Here we compare 17 crystals of four elements. We calculate their densities of states near the Fermi level with rev-vdW-DF2, using CP2K 2026.2. r2SCAN supplies the relaxed structures on which these calculations rest. The mean atomic mass does not come from the calculations. It follows from the formula.

| crystal | DOS within 0.2 eV of the Fermi level (states/eV per atom) | mean atomic mass (u) |
|---|---|---|
| W2MoSi4Ge2 (Fmm2) | 0.123 | 80 |
| TaNb2VN4 (P3m1) | 0.138 | 59 |
| ZrTiWSi6 (P2) | 0.253 | 55 |
| Si3Ge2PbC2 (Cmm2) | 0.268 | 58 |
| CoPt3Si3Ge (Pm) | 0.290 | 100 |
| TiTaSi2Ge2 (C2) | 0.303 | 72 |
| Hf3TiCN3 (P4mm) | 0.313 | 80 |
| NbWCN (Pm) | 0.314 | 76 |
| MgZrInC (P-6m2) | 0.322 | 61 |
| ZrMo3CN3 (P3m1) | 0.383 | 54 |
| ZrHfSiGe (Pmmm) | 0.408 | 93 |
| HfMoCN (I-4m2) | 0.491 | 75 |
| MgScInC (P-6m2) | 0.531 | 49 |
| HfTiIr2Si4 (Pm) | 0.539 | 90 |
| ZrTi2WSi4 (Pmm2) | 0.565 | 60 |
| Ti2V2SiGe (P4mm) | 0.576 | 50 |
| LaCeCd3Pb3 (P-4m2) | 1.299 | 155 |

We find the highest density of states near the Fermi level for LaCeCd3Pb3, at 1.299 states/eV per atom, and the lowest density of states near the Fermi level for W2MoSi4Ge2, at 0.123 states/eV per atom. Knowing the density of states near the Fermi level of a crystal in this table tells us little about its mean atomic mass.